Computed change in volume per atom and distance to the site's neighbours of selected point defects in crystals that contain hafnium

This table gives the change in volume per atom and distance to the site's neighbours of 15 point defects in crystals that contain hafnium, as obtained from MACE-MPA-0 calculations carried out in MACE.

```
crystal     crystal structure                                                defect  change in volume (%)  mean distance to neighbours (Å)
HfTi2WO8                 Cmm2                            Bi-doped, cell of 24 atoms                  7.39                            2.308
Sr6HfO8                 Fm-3m                                              6.25% Br                  6.72                            2.820
Hf4Al3                 P6/mmm         25% Y, +3% biaxial strain in the (0001) plane                  4.02                            2.780
HfMnBe24                 C2/m                            Ge-doped, cell of 26 atoms                  3.73                            2.489
Hf5Al2C3                 R-3m                             S-doped, cell of 30 atoms                  1.74                            2.437
HfSiO4               I4_1/amd                                                25% Al                  1.51                            1.758
HfNi2             cubic Laves                            Pd-doped, cell of 24 atoms                  1.46                            2.533
HfMoN2                  P-6m2                            Mn-doped, cell of 36 atoms                  1.36                            2.332
SrHfSb4                  Aem2                             W-doped, cell of 24 atoms                  0.61                            2.993
ZrHfN                  Pmn2_1                             C-doped, cell of 24 atoms                  0.57                            2.290
Hf2PN                    R-3m                                                 25% C                  0.52                            2.280
HfTi3Si4                   Pm                                              6.25% Ge                  0.47                            2.639
Zr3Hf3N4                   Cm                                                 25% O                  0.30                            2.328
Hf                       Cmcm  3.12% Zr, +0.75% biaxial strain in the (10-10) plane                  0.10                            3.174
Zr3Hf3N4O6                 Cm                                               11.1% V                 -0.98                            2.121
```

The largest distance to the site's neighbours in the table belongs to Hf with 3.12% Zr, with 3.174 Å, and the smallest distance to the site's neighbours to HfSiO4 with 25% Al, with 1.758 Å. We find no clear connection between the change in volume per atom and the distance to the site's neighbours for these crystals. Averaged over the 5 crystals that contain nitrogen, the distance to the site's neighbours is 2.270 Å. For the others, the mean is 2.593 Å.